# Computed formation energy, volume per atom and density of crystals that contain tin

This table holds calculated formation energy, volume per atom and density for 8 crystals that contain tin. The calculations used PBEsol and were run in VASP. The mean atomic mass is fixed by the formula of each crystal, so it is not an output of the calculations. Calculations of this kind do not show whether all of these crystals can be made, and some of them exist only on paper.

\begin{tabular}{lrrrrr}
\hline
crystal & structure & formation energy (eV/atom) & mean atomic mass (u) & volume per atom (Å³) & density (g/cm³) \\
\hline
ZnSnS2 & Pmm2 & -0.41 & 62 & 20.6 & 5.005 \\
Si2Ge5Sn5 & Cm & 0.07 & 84 & 27.1 & 5.178 \\
Nb2GeSnO8 & Cmm2 & -2.17 & 42 & 12.0 & 5.825 \\
BaAl2SnO6 & P4/mmm & -2.35 & 41 & 10.7 & 6.278 \\
KGdSn2O6 & P4/mmm & -2.16 & 53 & 13.1 & 6.706 \\
ZrSnPb2O6 & Pmm2 & -2.03 & 72 & 14.1 & 8.497 \\
Ag9Sn5 & P3m1 & 0.09 & 112 & 20.1 & 9.216 \\
Hf6SiSnB & P-6 & -0.55 & 137 & 18.4 & 12.299 \\
\hline
\end{tabular}

Crystals with a larger volume per atom mostly have a higher formation energy as well. The tendency does not hold for ZnSnS2 and Ag9Sn5. With 20.6 Å³ against 20.1 Å³, ZnSnS2 has the larger volume per atom, but its formation energy, −0.41 eV/atom, is lower than that of Ag9Sn5, 0.09 eV/atom.